Crystals that contain oxygen, calculated band gap and effective electron mass

The table lists band gap and effective electron mass for 8 crystals that contain oxygen, calculated with BLYP in SIESTA 5.4.2. Before these calculations, each structure was relaxed with PBE. Mean atomic mass comes from the formula, not from the calculations.

| crystal | structure | mean atomic mass (u) | band gap (eV) | electron mass (mₑ) |
|---|---|---|---|---|
| In2O3 | Pbcn | 55.53 | 0.7 | 0.120 |
| Sn2Sb2O7 | Fd-3m | 53.90 | 2.2 | 0.415 |
| GaBO3 | R-3c | 25.71 | 3.7 | 0.548 |
| K3As5O9 | P31m | 37.41 | 3.1 | 0.665 |
| La2YAlO6 | P4/mmm | 48.97 | 2.0 | 0.958 |
| Tl3As5O9 | P31m | 66.57 | 3.0 | 1.181 |
| TaVO4 | Cmc2_1 | 49.31 | 0.5 | 1.421 |
| NaZr2HO5 | Cm | 31.83 | 2.8 | 1.443 |

In this table, effective electron mass and mean atomic mass show no clear relation. The effective electron mass is largest for NaZr2HO5, at 1.443 mₑ, and smallest for In2O3, at 0.120 mₑ. TaVO4 and NaZr2HO5 have nearly the same effective electron mass (1.421 mₑ and 1.443 mₑ) but clearly different mean atomic masses (49.31 u and 31.83 u).

Band gaps from BLYP are usually smaller than measured ones.